## Point defects in crystals that contain copper, with calculated change in volume per atom and distance to the site's neighbours

The table below lists change in volume per atom and distance to the site's neighbours for 10 point defects in crystals that contain copper, calculated with EAM in LAMMPS.

```
crystal	crystal structure	defect	change in volume (%)	mean distance to neighbours (Å)
CoCu2	I4/mmm	25% Fe	0.16	2.5408
AlNiCu2	P2/m	12.5% Au, +3.6% biaxial strain in the (010) plane	2.29	2.6733
MgCu2	cubic Laves	Pt-doped, cell of 24 atoms	0.58	2.5164
CuAu7	Fm-3m	Pt-doped, cell of 32 atoms	0.54	2.8602
Cu5Pt	P-3m1	5% Fe	0.17	2.5670
Ti3Cu	Cu3Au type	W-doped, cell of 32 atoms	-0.18	2.8329
CuAu3	Cmmm	12.5% Pt	0.51	2.8174
Cu	fcc	Pd-doped, cell of 27 atoms	1.08	2.5829
Cu3Pt	Cu3Au type	Pd-doped, cell of 32 atoms	0.68	2.5707
CuAu	P4/mmm	Co-doped, cell of 32 atoms	-0.25	2.7189
```

The distance to the site's neighbours does not follow the change in volume per atom in any evident way here. The change in volume per atom ranges from -0.25 % for Co-doped CuAu to 2.29 % for AlNiCu2 with 12.5% Au.